**Calculated substitution energy and distance to the site's neighbours for germanium-doped crystals**

This table covers 14 germanium-doped crystals. For each, the substitution energy and distance to the site's neighbours were computed with PET-OMat-S+D3(BJ). UPET was used.

| crystal | crystal structure | defect | substitution energy (eV) | mean distance to neighbours (Å) |
|---|---|---|---|---|
| Na3Bi | Fm-3m | Ge-doped, cell of 32 atoms | 1.5 | 3.12 |
| Sb2Te2Se | R3m | Ge-doped, cell of 35 atoms | 0.0 | 2.90 |
| Mg6BiSbAs2 | Fmm2 | Ge-doped, cell of 50 atoms | 1.1 | 2.62 |
| Ga2TeSe | P-6m2 | Ge-doped, cell of 32 atoms | 0.8 | 2.62 |
| OsAs2 | Pnnm | Ge-doped, cell of 24 atoms | 0.5 | 2.51 |
| Al4Se3S | P3m1 | Ge-doped, cell of 32 atoms | 1.2 | 2.49 |
| InBP2 | P-4m2 | Ge-doped, cell of 32 atoms | −0.3 | 2.44 |
| Al2In3As3P2 | R3m | Ge-doped, cell of 30 atoms | 0.8 | 2.41 |
| AlGa5As3P3 | Cm | Ge-doped, cell of 36 atoms | 1.1 | 2.39 |
| Si2N2O | Cmc2_1 | Ge-doped, cell of 40 atoms | 6.6 | 2.27 |
| SiC | wurtzite | Ge-doped, cell of 36 atoms | 4.1 | 2.18 |
| BP | wurtzite | Ge-doped, cell of 36 atoms | 2.1 | 2.04 |
| In5BP2N4 | P3m1 | Ge-doped, cell of 36 atoms | 0.3 | 1.94 |
| In2O3 | R3m | Ge-doped, cell of 35 atoms | −0.6 | 1.88 |

- Of all entries, the distance to the site's neighbours of Ge-doped Na3Bi is largest (3.12 Å). That of Ge-doped In2O3 is smallest (1.88 Å).
- In this table, no clear relation is seen between substitution energy and distance to the site's neighbours.
- Of these crystals, 3 contain boron. Their mean distance to the site's neighbours is 2.14 Å. For the others, it is 2.49 Å.